Using the unnamed code with HSE06, the band gaps were calculated for 8 crystals of three elements. The table below shows what came out. These calculations did not relax the structures themselves. The structures had already been relaxed with PBEsol. The mean atomic mass is given for reference. It follows from the formula and is not something the calculations produce.

| crystal | band gap (eV) | mean atomic mass (u) |
|---|---|---|
| ScPO4 (I-4) | 6.7 | 23 |
| ScAlO3 (Pnma) | 5.2 | 24 |
| Y2Sc3N5 (Immm) | 0.9 | 38 |
| SrRuO3 (cubic perovskite) | 0.0 | 47 |
| ZrHfO4 (P4/mmm) | 5.0 | 56 |
| TiTa3O8 (P2/m) | 0.0 | 60 |
| TaNbSe8 (P422) | 0.0 | 91 |
| FeRu2Sn3 (Imma) | 0.0 | 102 |

On average, the band gap is 4.3 eV for the 3 crystals that contain scandium and 1.0 eV for all the others. Comparing any two crystals in the table, the one with the higher mean atomic mass will usually have the smaller band gap. This is a general pattern rather than a rule without exceptions. We can see an exception when we compare ZrHfO4 with Y2Sc3N5. ZrHfO4 has the higher mean atomic mass (56 u against 38 u), and yet its band gap of 5.0 eV is larger than the 0.9 eV of Y2Sc3N5.